Here we look at 15 crystals of space group P-6m2. The table shows their maximum atomic spin moments. We calculated these values with PBEsol, using FLEUR. The crystal structures were relaxed before these calculations. This was done with another method, PBE. The column with the mean atomic mass needs no calculation. You can get it from the formula alone.

| crystal | mean atomic mass (u) | max. spin moment of an atom (μB) |
|---|---|---|
| V2SeS | 53.2 | 1.6 |
| CrW2N3 | 76.9 | 1.5 |
| Ti6NbCrC4 | 40.0 | 2.4 |
| FeCo3 | 58.2 | 2.4 |
| Cr3Fe3Ge2 | 58.6 | 1.9 |
| Co6AgIr | 81.7 | 1.8 |
| Ta3Mn3Sn2 | 118.1 | 1.9 |
| Sc3Mn3Sn2 | 67.1 | 3.2 |
| Mn4SbAs3 | 70.8 | 3.0 |
| TaMnFe4 | 76.5 | 3.3 |
| AlInFe2Cu2 | 63.4 | 2.4 |
| Mn2CoCuGe2 | 62.9 | 2.8 |
| NbCo6Mo | 67.8 | 0.0 |
| Co2AgPd | 83.0 | 1.9 |
| MgVHg6 | 159.8 | 2.8 |

Which crystal has the largest maximum atomic spin moment? The answer is TaMnFe4, with 3.3 μB. The smallest maximum atomic spin moment is found for NbCo6Mo, with 0.0 μB. We looked for a connection between the maximum atomic spin moment and the mean atomic mass. In this table, none is clearly visible. Let us compare averages. The 5 crystals that contain manganese have a mean maximum atomic spin moment of 2.8 μB. The rest have a mean maximum atomic spin moment of 1.9 μB.